Volume per atom, density and band gap for a set of crystals that contain phosphorus

Table entries give the volume per atom, density and band gap for 11 crystals that contain phosphorus. These values come from PBEsol calculations carried out in SIESTA. The mean atomic mass is not a calculated result. It follows directly from the chemical formula. Not all of these crystals are necessarily possible to make. Calculations of this kind cannot show this, and some crystals exist only on paper.

```
crystal      structure  mean atomic mass (u)  volume per atom (Å³)  density (g/cm³)  band gap (eV)
BP                R-3m                 20.89                  11.8            2.933           0.66
Na3PS4         P-42_1c                 28.52                  20.9            2.268           2.06
Li2AgP        P6_3/mmc                 38.18                  15.4            4.112           0.00
FeP2              Pnnm                 39.26                  12.4            5.250           0.35
AlInP2              Cm                 50.94                  23.0            3.673           1.45
Al2In4AsP5        Pmm2                 61.92                  24.4            4.209           1.12
ZrZnP            P-62m                 62.53                  15.6            6.671           0.00
BaNi2P2         I4/mmm                 63.33                  17.8            5.911           0.00
LaMnPS          P4/nmm                 64.22                  18.1            5.887           0.00
AlGa3InAs4P         Cm                 68.16                  23.6            4.787           0.49
In3SbAsP          P3m1                 95.35                  29.6            5.341           0.00
```

The density and the band gap tend to move in opposite directions. The tendency does not hold for FeP2 and Li2AgP: FeP2 has the higher density, 5.250 g/cm³ against 4.112 g/cm³, but a larger band gap, 0.35 eV against 0.00 eV. Among the 3 entries that contain aluminium, the mean band gap is 1.02 eV. Among the other entries, it is 0.38 eV.